The density and band gap of 8 crystals that contain phosphorus were calculated with vdW-DF3-opt2 in Quantum ESPRESSO 7.5, and the results are collected in the following table.

<table>
<tr><th>crystal</th><th>density (g/cm³)</th><th>band gap (eV)</th></tr>
<tr><td>PH13C16O2 (P-1)</td><td>1.51</td><td>1.107</td></tr>
<tr><td>Al2PN (P4/mmm)</td><td>3.26</td><td>0.000</td></tr>
<tr><td>BP (NiAs type)</td><td>3.33</td><td>0.000</td></tr>
<tr><td>AlInP2 (Pmn2_1)</td><td>3.65</td><td>1.432</td></tr>
<tr><td>Ga4AsP3 (P-43m)</td><td>4.40</td><td>1.118</td></tr>
<tr><td>Al3B3Sb2PN3 (P31m)</td><td>4.42</td><td>0.000</td></tr>
<tr><td>ZnSiSbP (I2_12_12_1)</td><td>4.44</td><td>0.405</td></tr>
<tr><td>Ga4BiP3 (P-43m)</td><td>5.23</td><td>0.000</td></tr>
</table>

A comparison of the density and band gap columns reveals no consistent trend.

Calculations such as these cannot establish that every crystal listed can be made. Some of them exist only on paper.